### Crystals of space group Pm-3m compared by shear modulus and Poisson's ratio

Below are PBEsol values of shear modulus and Poisson's ratio for 16 crystals of space group Pm-3m, obtained with VASP 6.6.1.

```
crystal,shear modulus (GPa),Poisson's ratio
Ag4BrCl3,8.6,0.4264
ScAl3N4,195.2,0.1820
NaLi3Cl4,20.7,0.2372
TiAl3N4,204.7,0.1943
Sr3SiO,41.2,0.1893
K3SeF,15.8,0.2406
Mg3CuO4,108.4,0.2399
Sr3PbO,37.7,0.1805
BaSr3S4,31.7,0.2435
Ti3PbB,82.7,0.2422
SrB6,111.7,0.2048
LaSc3As4,49.0,0.2489
Sr3VO4,66.5,0.2434
KLi3Br4,13.0,0.2603
Rb3KF4,15.3,0.2843
K4I3Cl,6.7,0.2813
```

A higher shear modulus tends to go with a lower Poisson's ratio. The trend does not hold for Mg3CuO4 and Sr3PbO: with a higher shear modulus (108.4 GPa against 37.7 GPa), Mg3CuO4 has a higher Poisson's ratio (0.2399 against 0.1805). Likewise, the higher shear modulus of LaSc3As4 relative to NaLi3Cl4 (49.0 GPa vs. 20.7 GPa) coincides with a higher Poisson's ratio (0.2489 vs. 0.2372). TiAl3N4 has the highest shear modulus (204.7 GPa), K4I3Cl the lowest (6.7 GPa). A mean shear modulus of 12.7 GPa holds for the 4 crystals that contain potassium, compared with 79.8 GPa for the others.